For 14 crystals that contain mercury we now have maximum zone-centre phonon frequency without LO shift, mean nearest-neighbour distance and minimum optical phonon frequency, calculated at the PBE+D3 level in SIESTA. They are all in the table.

| crystal | max. phonon at Γ, no LO shift (cm⁻¹) | mean nearest-neighbour distance (Å) | min. optical phonon at Γ (cm⁻¹) |
|---|---|---|---|
| Cd2HgTe3 (P3m1) | 153.73 | 2.85 | 15 |
| MgHgI4 (P-4m2) | 318.87 | 2.82 | 17 |
| HgCdTe2 (P-4m2) | 163.86 | 2.81 | 23 |
| HgTe (P3_221) | 171.60 | 2.80 | 22 |
| MgZnHgTe3 (P3m1) | 269.14 | 2.74 | 21 |
| ZnHg2Te3 (Imm2) | 183.58 | 2.73 | 19 |
| MgZn2HgTe4 (P-4m2) | 293.87 | 2.69 | 16 |
| HgCdSe2 (P3m1) | 195.16 | 2.64 | 21 |
| CdHgS2 (P-4m2) | 295.19 | 2.53 | 30 |
| ZnHgSe2 (P3m1) | 228.18 | 2.51 | 21 |
| Mg2CdHg2S5 (I-4m2) | 365.05 | 2.50 | 22 |
| MgHgS2 (R3m) | 342.59 | 2.48 | 49 |
| MgHgS2 (P-4m2) | 371.40 | 2.48 | 56 |
| Ba2ZnHgO4 (P4/mmm) | 587.18 | 2.19 | 53 |

Of all crystals in the table, Cd2HgTe3 has the largest mean nearest-neighbour distance (2.85 Å) and Ba2ZnHgO4 the smallest mean nearest-neighbour distance (2.19 Å). In most cases the crystal with the larger mean nearest-neighbour distance has the lower maximum zone-centre phonon frequency without LO shift. Not every pair follows it. For MgHgI4 the mean nearest-neighbour distance is 2.82 Å and for HgCdSe2 it is 2.64 Å, but the maximum zone-centre phonon frequency without LO shift of MgHgI4 (318.87 cm⁻¹) is higher than that of HgCdSe2 (195.16 cm⁻¹).